Calculated band gap and electron affinity for films with (001) faces

The table below lists the band gap and electron affinity of 11 films with (001) faces, all calculated with TPSS in VASP 6.6.1. The geometries used here were relaxed with PBEsol first.

| crystal | crystal structure | film | band gap (eV) | electron affinity (eV) |
|---|---|---|---|---|
| BiS2(001) | C2/m | 22.0 Å | 1.2 | 3.7 |
| LuN(001) | rock salt | 9.4 Å | 0.2 | 2.9 |
| HfO2(001) | P2_1/c | 10.3 Å | 4.0 | 3.0 |
| Ti2SO3(001) | – | 9 Å, S at the surface | 2.1 | 5.2 |
| HfTiO4(001) | – | 7 Å, O at the surface | 3.2 | 4.0 |
| Sr2TiO4(001) | I4/mmm | 12.5 Å | 2.2 | 1.9 |
| TaInO4(001) | P2/c | 5.2 Å | 3.0 | 3.9 |
| Si(001) | C2/m | 7.9 Å, H-capped | 1.1 | 3.9 |
| BaSe(001) | rock salt | 16.4 Å | 1.9 | 2.3 |
| TiO2(001) | Pnma | 9.0 Å | 2.8 | 3.8 |
| TiGeO4(001) | P2_1/c | 7.4 Å | 2.1 | 4.6 |

Of all the crystals here, LuN(001) has the smallest band gap, 0.2 eV, and HfO2(001) the largest, 4.0 eV. Sorting by band gap tells little about electron affinity. The two look unrelated in this set. Splitting the table: 7 crystals contain oxygen, and their mean band gap is 2.8 eV, against 1.1 eV for the remaining ones.